# Comparing minimum optical phonon frequency, mean nearest-neighbour distance, elastic constant C44 and elastic constant C33 across crystals that contain sodium

The following table covers 16 crystals that contain sodium. It shows their calculated minimum optical phonon frequency, mean nearest-neighbour distance, elastic constant C44 and elastic constant C33, obtained with MACE-MPA-0 in MACE.

```
crystal     structure  min. optical phonon at Γ (cm⁻¹)  mean nearest-neighbour distance (Å)  C44 (GPa)  C33 (GPa)
Na2TaNbO6      P4/mmm                          -150.60                               2.1601         73      392.4
NaLaHf2O6      P4/mmm                           -71.84                               2.2103         61      331.4
Na2NbBiO6         R-3                           -27.78                               2.0927         34      173.4
NaLiNbO2         P3m1                           113.13                               2.1577         11      126.1
NaLuO2       I4_1/amd                            94.94                               2.2443         68      110.6
NaCrS2           R-3m                           135.01                               2.5463         27       94.2
Na3AsH6O7          R3                           112.41                               1.4590         22       91.6
Na3SeS2        P4/mmm                            41.39                               2.9356         12       88.3
NaSnP          P4/nmm                           -46.78                               2.7919          0       71.4
NaCdAgSiS4        I-4                            42.81                               2.3363         14       65.0
Na2Li2TeO        R-3m                          -242.53                               2.4875         23       56.3
NaSbTeSe          R3m                            68.10                               3.0097         13       39.1
Na6SiSe         P-6m2                            57.24                               2.9406          7       33.5
Na6CS           P-6m2                            54.32                               2.7282          9       26.1
Na2InSn      P6_3/mmc                           -39.57                               3.1372          5       25.4
Na4Tl2SeC        R-3m                           -55.17                               2.8759         10       19.0
```

For most crystals here, the elastic constant C33 and the elastic constant C44 change in the same direction. A higher elastic constant C33 usually comes with a higher elastic constant C44. The tendency does not hold everywhere. Take NaLiNbO2 and Na2Li2TeO. The elastic constant C33 of NaLiNbO2 is 126.1 GPa and that of Na2Li2TeO is 56.3 GPa, so NaLiNbO2 has the higher elastic constant C33. Even so, the elastic constant C44 of NaLiNbO2 is lower than that of Na2Li2TeO, 11 GPa compared with 23 GPa.

Some frequencies in the table are negative. By convention, these are imaginary frequencies, and they show that the structure is not stable in the form given here.